Computed band gaps for crystals of space group Cm

For 7 crystals of space group Cm, the table reports the band gaps as calculated with PBE+D3 in SIESTA 5.4.2. Before these calculations, a relaxation with r2SCAN fixed the crystal structures. The calculations do not produce the mean atomic mass. The formula alone determines it. Such calculations do not reveal whether each of these crystals can be made. A few of them exist only on paper.

| crystal | mean atomic mass (u) | band gap (eV) |
|---|---|---|
| Al3GaAsP3 | 39.8 | 1.58 |
| AlGa2In3P6 | 58.1 | 1.23 |
| Zn5HgSe2S4 | 67.8 | 1.13 |
| AlGa2In3N6 | 49.6 | 0.80 |
| In8AsP7 | 75.6 | 0.58 |
| GaIn3AsP3 | 72.8 | 0.54 |
| AlGa2In3Sb6 | 103.5 | 0.00 |

A larger band gap generally goes along with a lower mean atomic mass in this table, although the trend is not strict. AlGa2In3P6 runs against this trend. Its band gap is larger than that of AlGa2In3N6 (1.23 eV against 0.80 eV), yet its mean atomic mass is higher (58.1 u against 49.6 u).